# Calculated maximum gap near the Fermi level, defect formation energy and maximum atomic spin moment of point defects in crystals that contain scandium

This table holds maximum gap near the Fermi level, defect formation energy and maximum atomic spin moment for 11 point defects in crystals that contain scandium. The calculations used PBEsol as implemented in the unnamed code.

```
crystal	crystal structure	defect	max. gap near the Fermi level (eV)	defect formation energy (eV)	max. spin moment of an atom (μB)
LaScFeBiO6	R3	F interstitial, cell of 31 atoms	0.42	-1.7	3.73
ScInN2	P3m1	In vacancy, −2% biaxial strain in the (0001) plane, cell of 35 atoms	1.07	6.7	0.51
ScAlN2	Pna2_1	N vacancy (site 1 of 2), cell of 31 atoms	1.54	4.4	0.10
ScInCu2O4	P-3m1	In vacancy, −1% biaxial strain in the (0001) plane, cell of 31 atoms	1.56	5.9	0.22
YSc2InO6	R3	Sc interstitial, cell of 41 atoms	1.68	1.3	0.13
Sc2TiSiO7	Cm	Sc vacancy, cell of 32 atoms	3.19	14.0	0.41
Y2Sc4O9	R3	Y vacancy (7-fold site), cell of 59 atoms	3.65	12.7	0.42
ScTaO4	P2/c	Sc vacancy, cell of 23 atoms	3.84	14.7	0.58
LaScO3	Pnma	Sc vacancy, cell of 39 atoms	3.88	13.7	0.27
LuScSi2O7	C2	Si vacancy, cell of 32 atoms	3.89	15.8	0.90
ScAl3O6	R3	Al vacancy (site 3 of 3), cell of 39 atoms	4.98	11.9	0.29
```

A higher defect formation energy tends to go with a larger maximum gap near the Fermi level. Compare the In vacancy in ScInN2 and the Sc interstitial in YSc2InO6. The In vacancy in ScInN2 has a higher defect formation energy (6.7 eV, against 1.3 eV for the Sc interstitial in YSc2InO6), but a smaller maximum gap near the Fermi level (1.07 eV, against 1.68 eV).

The Si vacancy in LuScSi2O7 has the highest defect formation energy, at 15.8 eV. The F interstitial in LaScFeBiO6 has the lowest defect formation energy, at −1.7 eV. Of the crystals, 3 contain indium. Their mean defect formation energy is 4.6 eV, against 10.7 eV for the others.

The defects are neutral. Their energies are for atoms exchanged with the pure elements.